## Calculated minimum optical phonon frequency and shear modulus for crystals of space group Imm2

The data set contains 9 crystals of space group Imm2. For each, the minimum optical phonon frequency and shear modulus were calculated with PET-MAD-S 1.6, using UPET.

| crystal | min. optical phonon at Γ (cm⁻¹) | shear modulus (GPa) |
|---|---|---|
| ZrSi4C5 | 147 | 119.3 |
| ZnCdHgTe3 | 27 | 16.2 |
| TaNbSb2 | 101 | 54.2 |
| Ti2Al2CN | 191 | 109.0 |
| Al3SbAs2 | 78 | 35.0 |
| Au2SnS3 | 31 | 13.0 |
| Al2CuAg | 93 | 41.1 |
| SrZn2Ga2 | 63 | 33.7 |
| Al2Ga3As3N2 | 82 | 57.9 |

In general, a higher minimum optical phonon frequency is accompanied by a higher shear modulus, with some exceptions. The tendency does not hold for TaNbSb2 and Al2Ga3As3N2. Although the minimum optical phonon frequency of TaNbSb2 is higher (101 cm⁻¹ compared with 82 cm⁻¹), its shear modulus, 54.2 GPa, is lower than that of Al2Ga3As3N2, 57.9 GPa. The shear modulus ranges from 13.0 GPa for Au2SnS3 to 119.3 GPa for ZrSi4C5. Calculations of this kind do not show whether all of these crystals can be made. Some of them exist only on paper.